The data set covers 12 crystals that contain gallium. For each of them the table gives the elastic constant C44 and elastic constant C12, calculated with PBE in VASP.

```
crystal,C44 (GPa),C12 (GPa)
Ga2InP3 (P6_3mc),34,42.7
Al3Ga2AsP4 (R3m),41,46.5
AlGa2In2P5 (R3m),35,41.6
YGaN2 (P-4m2),32,59.9
ScAlGa2N4 (P-42m),104,135.5
GaIn3O6 (R-3),48,112.6
Sc3GaSi (Pm-3m),22,4.1
ScAlGaN3 (P3m1),106,122.6
GaInPt (half-Heusler),22,81.7
Ba2GaSbO6 (P4/mmm),97,85.1
GaInB2N4 (P-42m),143,153.3
Ga2AsN (P-4m2),66,72.7
```

- On the whole, a higher elastic constant C44 goes with a higher elastic constant C12 in this table.
- Compare AlGa2In2P5 with GaInPt. With 35 GPa against 22 GPa, AlGa2In2P5 has a higher elastic constant C44, yet its elastic constant C12 of 41.6 GPa is lower than the 81.7 GPa of GaInPt.
- Averaged over the 5 crystals that contain nitrogen, the elastic constant C44 is 90 GPa. For the rest it is 43 GPa.